Here you find 16 crystals of three elements. For each of them, the minimum optical phonon frequency and Fermi velocity were calculated with WC in SIESTA, and the table shows the results.

| crystal | structure | min. optical phonon at Γ (cm⁻¹) | mean Fermi velocity (×10⁵ m/s) |
|---|---|---|---|
| LiPSe2 | P4/mmm | −334.44 | 4.1 |
| MgCuS2 | C2/m | 72.29 | 4.4 |
| Al2CoCu | P4/mmm | 156.37 | 4.4 |
| Ni2PdSn | F-43m | 147.53 | 5.1 |
| CdCuS2 | C2/m | 59.59 | 5.1 |
| LaInCu2 | Heusler | 91.24 | 5.4 |
| GePb2C | R3m | 37.54 | 5.6 |
| Ni2AgSn | F-43m | 146.36 | 5.8 |
| Ni2AuSn | F-43m | 137.28 | 5.8 |
| SnBiF | P-6m2 | −77.48 | 7.0 |
| SnPF | P-6m2 | −90.75 | 7.4 |
| LiPdSn2 | Heusler | 85.57 | 7.9 |
| AlNiCu2 | F-43m | 191.32 | 8.1 |
| SiGe2C | Pmm2 | 129.01 | 9.4 |
| AuSn2Bi | P-3m1 | 50.39 | 9.6 |
| LiGa2Pd | Heusler | 133.07 | 10.3 |

With 10.3 ×10⁵ m/s, the Fermi velocity of LiGa2Pd is the highest in this table. The Fermi velocity of LiPSe2, 4.1 ×10⁵ m/s, is the lowest. In this table, the Fermi velocity and the minimum optical phonon frequency show no clear relation. A negative entry in this table is not a true negative frequency but an imaginary one. Its presence shows that the structure is not stable in this form.